Point defects in crystals that contain magnesium: outward shift of the neighbours and defect formation energy

Here we report the outward shift of the neighbours and defect formation energy for 11 point defects in crystals that contain magnesium, all calculated with PET-MAD-S 1.6 using UPET.

| crystal | crystal structure | defect | mean outward shift of neighbours (Å) | defect formation energy (eV) |
|---|---|---|---|---|
| MgS | rock salt | Mg vacancy, cell of 31 atoms | 0.07 | 5.58 |
| LiMg3Ag4 | Im-3m | Ag-on-Mg antisite, cell of 32 atoms | 0.01 | 0.49 |
| NaMg4Sc | F-43m | Sc-on-Na antisite, cell of 24 atoms | -0.05 | -0.85 |
| MgHf | R-3m | Mg vacancy, cell of 31 atoms | -0.02 | 1.84 |
| MgAl3 | Cmmm | Mg vacancy, cell of 31 atoms | -0.07 | 0.69 |
| Mg | hcp | Mg vacancy, cell of 35 atoms | -0.03 | 0.93 |
| MgAl2Ir | Heusler | Ir-on-Al antisite, cell of 32 atoms | 0.04 | 0.84 |
| MgSn2Pb3Se6 | P3m1 | Se vacancy (site 5 of 6), cell of 35 atoms | -0.17 | 2.69 |
| Mg6GaSb | Pmm2 | Mg-on-Sb antisite, cell of 32 atoms | -0.04 | 0.43 |
| Mg2ZnAg | Heusler | Mg-on-Zn antisite, cell of 32 atoms | 0.10 | 0.23 |
| MgPtSb | half-Heusler | Mg vacancy, cell of 23 atoms | 0.03 | 2.59 |

At 0.10 Å, the outward shift of the neighbours of the Mg-on-Zn antisite in Mg2ZnAg is the largest in the table. The Se vacancy in MgSn2Pb3Se6 sits at the other end with -0.17 Å. The outward shift of the neighbours and the defect formation energy show no clear relation in this table. The data set treats every defect as neutral and takes the pure elements as the source and sink of exchanged atoms.